# Density and minimum direct gap of crystals of three elements

The table below lists 9 crystals of three elements. For each crystal it gives the density and minimum direct gap. All values were calculated with PBEsol in VASP.

| crystal | structure | density (g/cm³) | minimum direct gap (eV) |
|---|---|---|---|
| YAlO3 | R3 | 4.8 | 4.0 |
| TlAsO4 | I-4 | 5.3 | 2.0 |
| Ga5In3N8 | Pm | 6.5 | 0.8 |
| Al5InSb6 | C222 | 4.5 | 1.1 |
| LuVO4 | I4_1/a | 7.1 | 2.5 |
| ZnAgF3 | Pnma | 6.2 | 1.3 |
| Sr3PbO4 | Pm-3m | 6.5 | 1.5 |
| MgZn3O4 | Pmc2_1 | 5.0 | 1.2 |
| PbSeO3 | P2_1/m | 7.1 | 2.8 |

The density does not rise or fall in any clear way with the minimum direct gap. For these crystals, the two seem unrelated.